Elastic constant C12, electronic permittivity and elastic constant C33 of crystals of space group R-3m that contain nitrogen

The table below lists the elastic constant C12, electronic permittivity and elastic constant C33 of 11 crystals of space group R-3m that contain nitrogen. All values were calculated with PBEsol in VASP.

| crystal | C12 (GPa) | electronic relative permittivity | C33 (GPa) |
|---|---|---|---|
| RbN3 | 9.5 | 2.24 | 39.1 |
| KN3 | 10.3 | 2.23 | 50.5 |
| Li4BrN | 28.1 | 4.45 | 73.9 |
| Sr2BN2Cl | 41.3 | 3.49 | 75.4 |
| NaN3 | 12.7 | 2.35 | 95.1 |
| NaNbN2 | 83.0 | 10.68 | 200.4 |
| NaTaN2 | 83.4 | 8.99 | 201.8 |
| Hf2AgN3 | 138.7 | 9.70 | 385.2 |
| ZnCN2 | 70.0 | 4.97 | 412.7 |
| Sc2Al2InN5 | 128.3 | 8.56 | 479.5 |
| ZnSiN2 | 132.0 | 6.74 | 500.0 |

The electronic permittivity and the elastic constant C12 tend to increase together. The tendency does not hold for NaNbN2 and ZnSiN2. Of the two, NaNbN2 has the higher electronic permittivity, at 10.68 compared with 6.74. Its elastic constant C12, however, is lower: 83.0 GPa compared with 132.0 GPa.

The electronic permittivity ranges from 2.23 for KN3 to 10.68 for NaNbN2. In the sequence NaN3 2.35, KN3 2.23, RbN3 2.24, the electronic permittivity does not change monotonically.